This table gives calculated minimum direct gaps for 12 crystals of space group I-4. The method is PBE, and the program is SIESTA. Before these calculations, all structures were relaxed with a different method, PBEsol. The mean atomic mass in the table follows from the formula alone and needs no calculation.

```
crystal     mean atomic mass (u)  minimum direct gap (eV)
GaPO4                      27.45                    5.093
Si9Ge                      32.54                    1.254
Y2WSiO8                    43.14                    2.981
Hf2SiGeO8                  48.81                    4.672
SrCaHfSnO6                 52.09                    4.166
Ga2CdS4                    54.30                    2.380
LiAuRe2O8                  58.69                    1.323
CuAuRe2O8                  63.41                    0.902
AgAuRe2O8                  67.10                    1.303
InCdSbS4                   68.18                    1.476
LiLaW2Se8                  95.44                    0.436
NaLaW2Se8                  96.78                    0.544
```

- The minimum direct gap ranges from 0.436 eV for LiLaW2Se8 to 5.093 eV for GaPO4.
- There is a tendency for the mean atomic mass to be lower in crystals whose minimum direct gap is larger.
- Ga2CdS4 and Si9Ge go against the tendency. With 2.380 eV against 1.254 eV, the minimum direct gap of Ga2CdS4 is larger, while its mean atomic mass, 54.30 u, is higher than that of Si9Ge, 32.54 u.
- Averaged over the 7 crystals that contain oxygen, the minimum direct gap is 2.920 eV. For the remaining crystals it is 1.218 eV.